## Table of volume per atom and formation energy for crystals of space group P-62c

The following table gathers 21 crystals of space group P-62c, together with their volume per atom and formation energy as calculated at the PBEsol level in VASP.

| crystal | volume per atom (Å³) | formation energy (eV/atom) |
|---|---|---|
| W3PN2 | 11.64 | -0.09 |
| Ta2NbC3 | 11.92 | -0.12 |
| TaV2C3 | 9.90 | -0.15 |
| V2WC3 | 9.48 | -0.17 |
| W2MoN3 | 10.04 | -0.39 |
| Zr6AlCoSb | 20.13 | -0.48 |
| TaW2N3 | 10.23 | -0.67 |
| V2WP3 | 13.43 | -0.80 |
| Ca3Ag3AsP2 | 19.64 | -0.81 |
| Ca3Ag3As2P | 20.14 | -0.81 |
| V2WN3 | 8.96 | -1.13 |
| TiTaWN3 | 10.56 | -1.23 |
| Ta2NbN3 | 11.24 | -1.37 |
| TiTaNbN3 | 10.85 | -1.50 |
| BaAlGaH2O3 | 12.72 | -1.80 |
| Be3PbO4 | 10.27 | -2.33 |
| BaAlGaCl2O3 | 16.44 | -2.34 |
| BaAlPO3F2 | 14.20 | -2.52 |
| BaAlAsO3F2 | 14.05 | -2.53 |
| CaBe3O4 | 9.76 | -2.82 |
| BaAlBO3F2 | 11.92 | -3.25 |

As for the formation energy, the two ends of the range are marked by W3PN2 with -0.09 eV/atom and by BaAlBO3F2 with -3.25 eV/atom. The formation energy and the volume per atom do not appear to be related in any clear way for these crystals. Although the formation energy of V2WP3 (-0.80 eV/atom) is close to that of Ca3Ag3As2P (-0.81 eV/atom), the volume per atom is 13.43 Å³ for V2WP3 and 20.14 Å³ for Ca3Ag3As2P. Calculations of this kind do not show whether all of these crystals can actually be made, and some of them exist only on paper.